**Computed minimum direct gap, density and mean nearest-neighbour distance for a set of crystals of two elements**

The table below lists the minimum direct gap, density and mean nearest-neighbour distance of 7 crystals of two elements, calculated with rSCAN in GPAW. It should be added that the mean atomic mass follows from the formula alone and is not an outcome of the calculations.

| crystal | mean atomic mass (u) | minimum direct gap (eV) | density (g/cm³) | mean nearest-neighbour distance (Å) |
|---|---|---|---|---|
| NaH (rock salt) | 12.00 | 5.181 | 1.446 | 2.3972 |
| SiS2 (I-42d) | 30.74 | 3.659 | 2.292 | 2.1379 |
| Na2O (antifluorite) | 20.66 | 2.579 | 2.469 | 2.3832 |
| SiGe3 (P3m1) | 61.49 | 0.323 | 4.619 | 2.4217 |
| CuBr (zinc blende) | 71.72 | 0.853 | 5.225 | 2.4555 |
| Ag2Se (Pn-3m) | 98.24 | 1.700 | 5.435 | 2.4453 |
| Ag2O (Pn-3m) | 77.25 | 0.235 | 7.161 | 2.0587 |

With a minimum direct gap of 5.181 eV, NaH stands at the top of the set. Ag2O stands at the bottom, with 0.235 eV. For most pairs of crystals in the table, the one with the larger minimum direct gap has the lower density. One departure from the trend concerns Ag2Se and SiGe3. With 1.700 eV against 0.323 eV, Ag2Se has the larger minimum direct gap, but its density (5.435 g/cm³) is higher than that of SiGe3 (4.619 g/cm³).